Calculated band gap, volume per atom and density for crystals that contain lithium

The following table contains calculated values: the band gap, volume per atom and density of 8 crystals that contain lithium, obtained with r2SCAN+rVV10 in VASP 6.6.1. The mean atomic mass is not a result of the calculations. It follows directly from the chemical formula.

<table>
<tr><th>crystal</th><th>band gap (eV)</th><th>mean atomic mass (u)</th><th>volume per atom (Å³)</th><th>density (g/cm³)</th></tr>
<tr><td>LiPb (CsCl type)</td><td>0.00</td><td>107.1</td><td>21.784</td><td>8.16</td></tr>
<tr><td>SrLi2Ta2O7 (I4/mmm)</td><td>2.66</td><td>47.9</td><td>11.702</td><td>6.80</td></tr>
<tr><td>LiAg (P4/mmm)</td><td>0.00</td><td>57.4</td><td>15.248</td><td>6.25</td></tr>
<tr><td>LiGaTe2 (P3m1)</td><td>0.00</td><td>83.0</td><td>26.613</td><td>5.18</td></tr>
<tr><td>LiYTe2 (R-3m)</td><td>1.26</td><td>87.8</td><td>28.511</td><td>5.11</td></tr>
<tr><td>LiCdP (half-Heusler)</td><td>1.10</td><td>50.1</td><td>18.691</td><td>4.45</td></tr>
<tr><td>LiI (rock salt)</td><td>4.95</td><td>66.9</td><td>26.614</td><td>4.18</td></tr>
<tr><td>Li7Sn2 (Cmmm)</td><td>0.00</td><td>31.8</td><td>17.678</td><td>2.98</td></tr>
</table>

On the whole, the crystals with the higher mean atomic mass are also those with the larger volume per atom. Compare LiPb with LiI. The mean atomic mass is higher for LiPb (107.1 u, against 66.9 u), while the volume per atom of LiPb is smaller (21.784 Å³, against 26.614 Å³). The volume per atom ranges from 11.702 Å³ for SrLi2Ta2O7 to 28.511 Å³ for LiYTe2.